Crystals of space group Pm-3m, density and volume per atom

The density and volume per atom in this table come from PBE calculations in VASP and cover 10 crystals of space group Pm-3m. The mean atomic mass column comes from the chemical formula alone.

<table>
<tr><th>crystal</th><th>density (g/cm³)</th><th>mean atomic mass (u)</th><th>volume per atom (Å³)</th></tr>
<tr><td>CuP6</td><td>2.19</td><td>35.6</td><td>27.06</td></tr>
<tr><td>TlRh4</td><td>8.79</td><td>123.2</td><td>23.28</td></tr>
<tr><td>Ti4N3O</td><td>5.37</td><td>31.2</td><td>9.64</td></tr>
<tr><td>ZrH6</td><td>4.23</td><td>13.9</td><td>5.46</td></tr>
<tr><td>La3O2</td><td>6.50</td><td>89.7</td><td>22.92</td></tr>
<tr><td>Ta3SnO4</td><td>12.03</td><td>90.7</td><td>12.52</td></tr>
<tr><td>RbTi6</td><td>2.25</td><td>53.2</td><td>39.38</td></tr>
<tr><td>LiNi3Pd</td><td>4.97</td><td>57.9</td><td>19.32</td></tr>
<tr><td>Re2C3</td><td>11.10</td><td>81.7</td><td>12.22</td></tr>
<tr><td>NaHf3NbBi3</td><td>10.10</td><td>159.8</td><td>26.28</td></tr>
</table>

Sorting by density puts the crystals roughly, but not exactly, in order of rising mean atomic mass. One case against the trend: for Ti4N3O the density is 5.37 g/cm³ and the mean atomic mass is 31.2 u, for RbTi6 the density is 2.25 g/cm³ and the mean atomic mass is 53.2 u. The higher density here comes with the lower mean atomic mass.

RbTi6 is less dense than Ti4N3O even though its atoms are heavier. The reason is that they take up more room, with a volume per atom of 39.38 Å³ against 9.64 Å³. Density is mean atomic mass over volume per atom, so the larger volume outweighs the extra mass. Density ranges from 2.19 g/cm³ for CuP6 up to 12.03 g/cm³ for Ta3SnO4.

I expect the densities here to be slightly low, since PBE usually gives volumes a little above the measured ones.